## Calculated mean nearest-neighbour distance, work function and surface energy of films that contain nickel

The table lists the mean nearest-neighbour distance, work function and surface energy of 16 films that contain nickel. All values were calculated with LDA in VASP 6.6.1.

```
crystal,crystal structure,film,mean nearest-neighbour distance (Å),work function (eV),surface energy (J/m²)
ZnGaNiBi(11-20),P3m1,4.1 Å,2.375,4.5,0.86
Ni3Sn4(001),C2/m,9.9 Å,2.511,4.6,1.16
Mg2Ni(101),I4/mcm,5.9 Å,2.468,3.9,1.25
NiSi2(111),fluorite,12.4 Å,2.301,4.7,1.27
Al6NiRu(11-20),P-6m2,10.4 Å,2.431,4.7,1.38
Al5Ni2(11-20),R-3m,4.2 Å,2.440,4.6,1.59
Co2NiSi6(110),Immm,6.1 Å,2.265,5.2,1.61
CoNi2Si6(100),Immm,7.5 Å,2.290,5.1,1.71
Sc2Ni2Sn(100),P4/mbm,10.5 Å,2.538,3.5,1.74
LaNiBN(100),P4/nmm,7.4 Å,1.831,3.2,1.88
AlNi(110),CsCl type,6.0 Å,2.412,5.0,1.88
FeNi2Pt(110),Pmmm,6.2 Å,2.455,5.6,2.25
TiCoNi2Si2(010),Pmc2_1,13.7 Å,2.279,4.3,2.65
Fe2CoNi(110),Pmmm,3.9 Å,2.318,5.3,2.79
Fe2Ni3(100),C2/m,10.6 Å,2.380,4.7,3.02
Ta2Ni(101),I4/mcm,7.5 Å,2.486,4.6,3.11
```

The surface energy and the work function are not clearly related here. The mean surface energy is 2.69 J/m² for the 3 crystals that contain iron. It is 1.70 J/m² for the remaining ones. In surface energy, Ta2Ni(101) leads the table with 3.11 J/m². ZnGaNiBi(11-20) comes last with 0.86 J/m².